**Oxygen-doped crystals and their density of states near the Fermi level and change in volume per atom**

The table below lists density of states near the Fermi level and change in volume per atom for 12 oxygen-doped crystals. All values are calculated, using PBEsol in Quantum ESPRESSO.

| crystal | crystal structure | defect | DOS within 0.4 eV of the Fermi level (states/eV per atom) | change in volume (%) |
|---|---|---|---|---|
| CrB | Cmcm | O-doped, cell of 24 atoms | 0.68 | 1.296 |
| WMoN2 | P6_3/mmc | O-doped, cell of 32 atoms | 0.40 | 0.425 |
| TaNbN | P31m | O-doped, cell of 27 atoms | 0.46 | 0.189 |
| Ti2TaWN4 | P3m1 | O-doped, cell of 32 atoms | 0.39 | 0.185 |
| MoN | P6_3mc | O-doped, cell of 32 atoms | 0.38 | 0.164 |
| Zr5HfN6 | Pmmm | O-doped, cell of 24 atoms | 0.32 | 0.078 |
| Zr2CN | P-6m2 | O-doped, cell of 32 atoms | 0.26 | 0.036 |
| Hf4CN2 | I-4m2 | O-doped, cell of 35 atoms | 0.48 | 0.016 |
| Hf2TiN3 | Immm | O-doped, cell of 30 atoms | 0.39 | 0.013 |
| Ti2N | P4_2/mnm | O-doped, cell of 24 atoms | 0.50 | −0.095 |
| Ti2AlN | P6_3/mmc | O-doped, cell of 32 atoms | 0.44 | −0.158 |
| TaNbCN | P3m1 | O-doped, cell of 36 atoms | 0.43 | −0.304 |

I see no clear link between change in volume per atom and density of states near the Fermi level in this table.